### Calculated mean nearest-neighbour distance, formation energy and band gap for crystals of space group C2/m that contain selenium

I ran r2SCAN calculations in VASP 6.6.1 for 13 crystals of space group C2/m that contain selenium, and the table gives their mean nearest-neighbour distance, formation energy and band gap. The mean atomic mass in the table is not a result of the calculations. It follows from the formula of each crystal.

```json
[
  {"crystal": "Cd4Te3Se", "mean nearest-neighbour distance (Å)": 2.925, "formation energy (eV/atom)": -0.4455, "mean atomic mass (u)": 113.9, "band gap (eV)": 0.000},
  {"crystal": "Ag4TeSe2S3", "mean nearest-neighbour distance (Å)": 2.661, "formation energy (eV/atom)": -0.0516, "mean atomic mass (u)": 81.3, "band gap (eV)": 0.000},
  {"crystal": "ZrPtSn2Se8", "mean nearest-neighbour distance (Å)": 2.602, "formation energy (eV/atom)": -0.6651, "mean atomic mass (u)": 96.3, "band gap (eV)": 0.419},
  {"crystal": "TiPtSn2Se8", "mean nearest-neighbour distance (Å)": 2.564, "formation energy (eV/atom)": -0.6073, "mean atomic mass (u)": 92.7, "band gap (eV)": 0.242},
  {"crystal": "Ge8Se5S3", "mean nearest-neighbour distance (Å)": 2.743, "formation energy (eV/atom)": -0.1346, "mean atomic mass (u)": 67.0, "band gap (eV)": 0.000},
  {"crystal": "IrSe2", "mean nearest-neighbour distance (Å)": 2.467, "formation energy (eV/atom)": -0.3965, "mean atomic mass (u)": 116.7, "band gap (eV)": 0.000},
  {"crystal": "AgPSe2", "mean nearest-neighbour distance (Å)": 2.382, "formation energy (eV/atom)": -0.0516, "mean atomic mass (u)": 74.2, "band gap (eV)": 0.222},
  {"crystal": "LaLuSe3", "mean nearest-neighbour distance (Å)": 2.794, "formation energy (eV/atom)": -2.0976, "mean atomic mass (u)": 110.2, "band gap (eV)": 1.259},
  {"crystal": "HfPtSn2Se8", "mean nearest-neighbour distance (Å)": 2.596, "formation energy (eV/atom)": -0.6683, "mean atomic mass (u)": 103.6, "band gap (eV)": 0.447},
  {"crystal": "Cd6Te2Se3S", "mean nearest-neighbour distance (Å)": 2.799, "formation energy (eV/atom)": -0.5459, "mean atomic mass (u)": 99.9, "band gap (eV)": 0.000},
  {"crystal": "Mg2ZnCdSe4", "mean nearest-neighbour distance (Å)": 2.718, "formation energy (eV/atom)": -0.9958, "mean atomic mass (u)": 67.8, "band gap (eV)": 0.993},
  {"crystal": "LiNbSe3", "mean nearest-neighbour distance (Å)": 2.597, "formation energy (eV/atom)": -0.9597, "mean atomic mass (u)": 67.4, "band gap (eV)": 0.365},
  {"crystal": "Sn6Te3Se2S", "mean nearest-neighbour distance (Å)": 3.028, "formation energy (eV/atom)": -0.3203, "mean atomic mass (u)": 107.1, "band gap (eV)": 0.000}
]
```

Where the band gap is larger, the formation energy is mostly lower. AgPSe2 does not follow this: its band gap is larger than that of Cd4Te3Se (0.222 eV against 0.000 eV), yet its formation energy is higher (-0.0516 eV/atom against -0.4455 eV/atom). For the crystals that contain sulfur, 4 in all, the mean band gap comes to 0.000 eV, against 0.439 eV for the remaining ones. Along TiPtSn2Se8 0.242 eV, ZrPtSn2Se8 0.419 eV, HfPtSn2Se8 0.447 eV, where one element moves down its group, the band gap rises step by step.